Below are 6 crystals of space group C222 that contain tin. For each, lattice parameter a, lattice parameter b and density were computed with WC in SIESTA.

```
crystal,a (Å),b (Å),density (g/cm³)
Sc4GeSnTe8,8.37,11.7263,5.627
AgAuSn8,6.56,11.7179,8.187
AuPdSn8,6.51,11.5921,8.424
CuAuSn8,6.48,11.6436,8.175
CoAuSn8,6.45,11.3901,8.463
Ti2SnO6,5.76,10.1542,2.743
```

Sc4GeSnTe8 has the largest lattice parameter a in the table, 8.37 Å. Ti2SnO6 has the smallest lattice parameter a, 5.76 Å. Where the lattice parameter b is larger, the lattice parameter a is mostly larger too. CuAuSn8 and AuPdSn8 go against this. CuAuSn8 has the larger lattice parameter b (11.6436 Å against 11.5921 Å) but the smaller lattice parameter a (6.48 Å against 6.51 Å). Compare Sc4GeSnTe8 (lattice parameter b 11.7263 Å, lattice parameter an 8.37 Å) with AgAuSn8 (lattice parameter b 11.7179 Å, lattice parameter a 6.56 Å). The lattice parameter b is nearly equal, the lattice parameter a is not.